Transverse speed of sound, bulk modulus and shear modulus computed for crystals that contain silicon

We calculated the transverse speed of sound, bulk modulus and shear modulus of 16 crystals that contain silicon with optB88-vdW, using CP2K. The results are listed below.

| crystal | transverse speed of sound (km/s) | bulk modulus (GPa) | shear modulus (GPa) |
|---|---|---|---|
| ZrSiS (P4/nmm) | 4.26 | 129.77 | 89 |
| SiGe (zinc blende) | 3.85 | 70.96 | 56 |
| SiGe (wurtzite) | 3.84 | 71.07 | 56 |
| SiGe (P-6m2) | 3.83 | 71.64 | 56 |
| SiGe (Cm) | 3.83 | 70.96 | 55 |
| RuSi (CsCl type) | 3.31 | 237.60 | 92 |
| Si2Ge3Sn (Imm2) | 3.18 | 59.88 | 45 |
| LiInSi (half-Heusler) | 3.14 | 47.62 | 39 |
| NiSi2 (fluorite) | 3.09 | 132.30 | 44 |
| SiSn (zinc blende) | 2.96 | 52.14 | 38 |
| TaSi (rock salt) | 2.68 | 158.57 | 73 |
| La2AlSi (Amm2) | 2.65 | 55.85 | 35 |
| ZrSiTe (P4/nmm) | 2.56 | 50.19 | 39 |
| HgSiPN (P3m1) | 2.51 | 86.65 | 40 |
| AuSi (NiAs type) | 1.23 | 99.71 | 15 |
| HgSiBiN (P3m1) | 1.08 | 50.37 | 9 |

Compared pair by pair, the crystal whose transverse speed of sound is higher usually has the higher shear modulus too. The tendency does not hold for SiGe (zinc blende) and RuSi. Although SiGe (zinc blende) has a higher transverse speed of sound (3.85 km/s against 3.31 km/s), its shear modulus of 56 GPa is lower than the 92 GPa of RuSi. The same happens with SiGe (Cm) and TaSi: SiGe (Cm) has the higher transverse speed of sound, 3.83 km/s versus 2.68 km/s, while its shear modulus, 55 GPa, is lower than that of TaSi, 73 GPa. TaSi and La2AlSi have nearly the same transverse speed of sound, 2.68 km/s and 2.65 km/s, but clearly different shear moduli: 73 GPa and 35 GPa. The shear modulus ranges from 9 GPa for HgSiBiN to 92 GPa for RuSi.